Crystals that contain rhodium: density, Poisson's ratio and elastic constant C44

For this exercise I calculated the density, Poisson's ratio and elastic constant C44 of 14 crystals that contain rhodium with PET-MAD-S 1.6, running UPET, and collected the results in the table below.

\begin{tabular}{lrrr}
\hline
crystal & density (g/cm³) & Poisson's ratio & C44 (GPa) \\
\hline
Rb2LiRhBr6 (P-3m1) & 4.2 & 0.329 & 1 \\
Rb2LiRhF6 (P-3m1) & 4.3 & 0.333 & 4 \\
Al4CuRh (I422) & 5.0 & 0.423 & 21 \\
BaRh2Sb2 (I4/mmm) & 7.7 & 0.329 & 23 \\
Al3Rh (Cu3Au type) & 5.4 & 0.293 & 74 \\
TiAl2Rh (P-6m2) & 5.6 & 0.310 & 75 \\
InRh (CsCl type) & 11.0 & 0.342 & 77 \\
MgRh (CsCl type) & 7.2 & 0.248 & 78 \\
PtRhIr2 (P4mm) & 19.7 & 0.264 & 158 \\
NbPtRh2 (P4/mmm) & 13.9 & 0.274 & 161 \\
ZrV3Rh12 (Im-3m) & 11.1 & 0.260 & 165 \\
NbV3Rh12 (Im-3m) & 11.2 & 0.258 & 172 \\
TaRh3 (Cu3Au type) & 14.0 & 0.251 & 173 \\
TiV3Rh12 (Im-3m) & 11.0 & 0.256 & 173 \\
\hline
\end{tabular}

If I take only the 3 crystals that contain vanadium, the mean elastic constant C44 is 170 GPa. Without them it is 77 GPa. As a rule, where the elastic constant C44 is higher, the density is higher too. There are exceptions, such as TiV3Rh12 and PtRhIr2: TiV3Rh12 has the higher elastic constant C44 (173 GPa against 158 GPa), yet its density is lower (11.0 g/cm³ against 19.7 g/cm³).